## Table of electron affinity, ionisation energy and minimum direct gap for films that contain cadmium

We calculated the electron affinity, ionisation energy and minimum direct gap of 9 films that contain cadmium with HSE06@PBE in GPAW. The results are collected in the table below. The structures used here are not relaxed with the same method. They were relaxed earlier with PBE.

```
crystal           crystal structure    film  electron affinity (eV)  ionisation energy (eV)  minimum direct gap (eV)
Cd2HgSeS2(11-20)               P3m1   6.4 Å                   4.226                     6.3                    2.111
CdF2(111)                  fluorite   9.5 Å                   4.850                    10.0                    5.399
CdSO4(100)                   Pmn2_1  13.2 Å                   4.395                     9.0                    4.915
Cd2As2O7(110)                  C2/m  16.7 Å                   5.203                     8.6                    3.645
Cd2TeSe(11-20)                  R3m   4.5 Å                   3.476                     6.1                    2.606
CdS(10-10)                 wurtzite   3.6 Å                   3.578                     6.4                    2.867
Zn2CdS3(100)                  I-4m2   5.9 Å                   3.633                     6.6                    2.989
HfAl2CdO6(11-20)              P-3m1   5.1 Å                   2.973                     7.0                    4.024
Cd2HgTe3(100)                 I-4m2   4.7 Å                   3.537                     5.7                    2.191
```

Among these crystals, the ionisation energy ranges from 5.7 eV for Cd2HgTe3(100) to 10.0 eV for CdF2(111). In general, the minimum direct gap is larger where the ionisation energy is higher, although there are exceptions. The tendency does not hold for Cd2HgSeS2(11-20) and Cd2TeSe(11-20). For Cd2HgSeS2(11-20), the ionisation energy is 6.3 eV and the minimum direct gap is 2.111 eV. For Cd2TeSe(11-20), they are 6.1 eV and 2.606 eV. So Cd2HgSeS2(11-20) has the higher ionisation energy but the smaller minimum direct gap. Averaged over the 3 crystals that contain oxygen, the ionisation energy is 8.2 eV. Averaged over the rest, it is 6.8 eV.